Band gap and maximum atomic spin moment for a set of crystals that contain nickel

For this exercise I calculated the band gap and maximum atomic spin moment of 10 crystals that contain nickel with HSE06, running VASP, and collected the results in the table below. I took crystal structures that had already been relaxed with PBE. The formula alone fixes the mean atomic mass, so this column does not depend on the calculations.

| crystal | mean atomic mass (u) | band gap (eV) | max. spin moment of an atom (μB) |
|---|---|---|---|
| Cs2TlNiF6 (Fm-3m) | 64.29 | 0.00 | 1.574 |
| NaNiCuS2 (P3m1) | 41.87 | 0.00 | 1.273 |
| YNiO3 (Pnma) | 39.12 | 0.00 | 1.182 |
| Y2TiNiO6 (P2_1/c) | 38.04 | 4.22 | 1.709 |
| KNiF3 (cubic perovskite) | 30.96 | 6.24 | 1.772 |
| KNiF3 (P4/mmm) | 30.96 | 5.26 | 1.809 |
| CsNiP3O9 (R3) | 30.61 | 6.08 | 1.787 |
| Na2TiNiO4 (P2/m) | 27.07 | 2.89 | 1.694 |
| CaNiSi2O6 (C2/c) | 25.09 | 5.71 | 1.755 |
| KNiP3O9 (R3) | 23.91 | 6.12 | 1.779 |

Crystals with a larger maximum atomic spin moment mostly have a larger band gap as well. Among the exceptions I count KNiF3 (P4/mmm) and KNiF3 (cubic perovskite). Here the crystal with the larger maximum atomic spin moment, KNiF3 (P4/mmm) (1.809 μB against 1.772 μB), has the smaller band gap (5.26 eV against 6.24 eV). The maximum atomic spin moment ranges from 1.182 μB for YNiO3 up to 1.809 μB for KNiF3 (P4/mmm).